# How films that contain tungsten compare: work function and density of states near the Fermi level

We calculated the work function and density of states near the Fermi level of 12 films that contain tungsten. The method was r2SCAN, and the program was VASP. The results fill the table below. A separate method, PBEsol, was used earlier to relax the crystal structures.

```
crystal          crystal structure                     film  work function (eV)  DOS within 0.2 eV of the Fermi level (states/eV per atom)
WMo2(100)                     Fmmm                    4.7 Å                 4.0                                                      1.340
Ta2NbW3Si3(010)                  –   9 Å, Nb at the surface                 3.8                                                      0.807
TaAgW3(010)                     Cm                    6.8 Å                 4.8                                                      0.765
HfWC(11-20)                      –   8 Å, Hf at the surface                 3.5                                                      0.626
CoWP(001)                     Pnma                   10.0 Å                 4.3                                                      0.580
WSiGe(001)                       –  12 Å, Ge at the surface                 4.3                                                      0.561
TaWSi2Ge2(010)                Amm2                    9.3 Å                 4.3                                                      0.515
NbWSi4(100)                   Cmmm                    9.1 Å                 4.2                                                      0.496
VW2Si6(001)                   Immm                    9.5 Å                 4.9                                                      0.494
WMoO5(010)                    Amm2                    3.7 Å                 4.9                                                      0.342
WP2(010)                    Cmc2_1                   11.1 Å                 5.0                                                      0.320
W2MoN3(11-20)                P-6m2                    5.7 Å                 4.5                                                      0.296
```

The work function ranges from 3.5 eV for HfWC(11-20) up to 5.0 eV for WP2(010). There is a clear trend. A larger work function tends to come with a lower density of states near the Fermi level. A few crystals may break it. The tendency does not hold for TaAgW3(010) and NbWSi4(100). With 4.8 eV against 4.2 eV, TaAgW3(010) has the larger work function, but with 0.765 states/eV per atom against 0.496 states/eV per atom, its density of states near the Fermi level is higher. The same happens with VW2Si6(001) and W2MoN3(11-20). Of the two, VW2Si6(001) has the larger work function (4.9 eV against 4.5 eV). Its density of states near the Fermi level, though, is higher: 0.494 states/eV per atom against 0.296 states/eV per atom.